## Calculated shear modulus, transverse speed of sound and volume per atom for crystals of three elements

The table below lists 8 crystals of three elements. For each crystal it gives the shear modulus, transverse speed of sound and volume per atom. All values were calculated with PBEsol in the unnamed code.

| crystal | shear modulus (GPa) | transverse speed of sound (km/s) | volume per atom (Å³) |
|---|---|---|---|
| Rb3W2Cl9 (P6_3/mmc) | 7 | 1.34 | 26.798 |
| Lu4S5O (C2) | 31 | 2.11 | 21.066 |
| HfWO5 (Pmc2_1) | 13 | 1.48 | 17.097 |
| Sr3NiO4 (Pm-3m) | 54 | 3.21 | 15.133 |
| Zr4C3O (Cmmm) | 163 | 4.86 | 12.510 |
| VNi4Mo (Pmmn) | 105 | 3.38 | 11.434 |
| TaNbN2 (P-6) | 188 | 4.10 | 11.245 |
| MgRh2O4 (spinel) | 50 | 2.83 | 11.070 |

The volume per atom is largest for Rb3W2Cl9. Its value is 26.798 Å³. The volume per atom is smallest for MgRh2O4. Its value is 11.070 Å³. A pattern appears when we sort by shear modulus. As the shear modulus becomes higher, the volume per atom mostly becomes smaller. Some crystals may break the pattern. Take Zr4C3O and MgRh2O4 as a counterexample. Their shear modulus values are 163 GPa and 50 GPa. Their volume per atom values are 12.510 Å³ and 11.070 Å³. So Zr4C3O has the higher shear modulus, but its volume per atom is larger.